## Table of crystals of two elements with minimum direct gap, shear modulus and bulk modulus

The table holds 11 crystals of two elements. It lists their minimum direct gap, shear modulus and bulk modulus. VASP 6.6.1 was used to compute these with PW91.

```json
[
  {"crystal": "AlN (rock salt)", "minimum direct gap (eV)": 5.466, "shear modulus (GPa)": 215.62, "bulk modulus (GPa)": 252.94},
  {"crystal": "AlN (NiAs type)", "minimum direct gap (eV)": 4.905, "shear modulus (GPa)": 176.32, "bulk modulus (GPa)": 241.80},
  {"crystal": "AlN (P6_3/mmc)", "minimum direct gap (eV)": 3.308, "shear modulus (GPa)": 122.98, "bulk modulus (GPa)": 205.83},
  {"crystal": "AlN (wurtzite)", "minimum direct gap (eV)": 4.097, "shear modulus (GPa)": 122.50, "bulk modulus (GPa)": 195.30},
  {"crystal": "CrSi2 (P6_222)", "minimum direct gap (eV)": 0.515, "shear modulus (GPa)": 152.80, "bulk modulus (GPa)": 194.74},
  {"crystal": "BAs (zinc blende)", "minimum direct gap (eV)": 3.255, "shear modulus (GPa)": 124.71, "bulk modulus (GPa)": 131.73},
  {"crystal": "AlAs (zinc blende)", "minimum direct gap (eV)": 1.780, "shear modulus (GPa)": 40.06, "bulk modulus (GPa)": 67.76},
  {"crystal": "CdS (zinc blende)", "minimum direct gap (eV)": 1.021, "shear modulus (GPa)": 17.30, "bulk modulus (GPa)": 54.53},
  {"crystal": "CuCl (zinc blende)", "minimum direct gap (eV)": 0.553, "shear modulus (GPa)": 10.52, "bulk modulus (GPa)": 50.08},
  {"crystal": "GeSe (R3m)", "minimum direct gap (eV)": 0.489, "shear modulus (GPa)": 24.90, "bulk modulus (GPa)": 37.31},
  {"crystal": "GeTe (R3m)", "minimum direct gap (eV)": 0.764, "shear modulus (GPa)": 23.76, "bulk modulus (GPa)": 33.32}
]
```

Crystals with a larger minimum direct gap mostly have a higher bulk modulus as well. This is a tendency, not a strict rule. Compare CdS with CrSi2. The minimum direct gap is larger for CdS, at 1.021 eV against 0.515 eV. The bulk modulus of CdS, 54.53 GPa, is nevertheless lower than that of CrSi2, 194.74 GPa. 4 crystals contain nitrogen. Their mean minimum direct gap is 4.444 eV. The mean for the others is 1.197 eV.